The table lists the mean nearest-neighbour distance, net spin moment per atom and band gap of 7 sheets that contain oxygen, calculated with rVV10 in the unnamed code.

```
crystal,form,mean nearest-neighbour distance (Å),net moment per atom (μB),band gap (eV)
FeClO,2 layers,2.062,1.339,0.00
VMoO5,2 layers,1.733,0.140,0.00
MnCrAl2Cl4O4,single layer,2.050,0.583,0.33
CoMoTeO6,single layer,1.874,0.333,0.64
CrClO,2 layers,2.111,1.000,0.78
Cr3InCl4O4,single layer,2.150,0.750,0.98
NiIClO8,single layer,1.679,0.182,1.02
```

The net spin moment per atom and the mean nearest-neighbour distance tend to rise together in this table. One departure from the trend concerns FeClO and Cr3InCl4O4. The net spin moment per atom is 1.339 μB for FeClO and 0.750 μB for Cr3InCl4O4, while the mean nearest-neighbour distance is 2.062 Å and 2.150 Å respectively, so the mean nearest-neighbour distance of FeClO is smaller. The mean nearest-neighbour distance ranges from 1.679 Å for NiIClO8 to 2.150 Å for Cr3InCl4O4.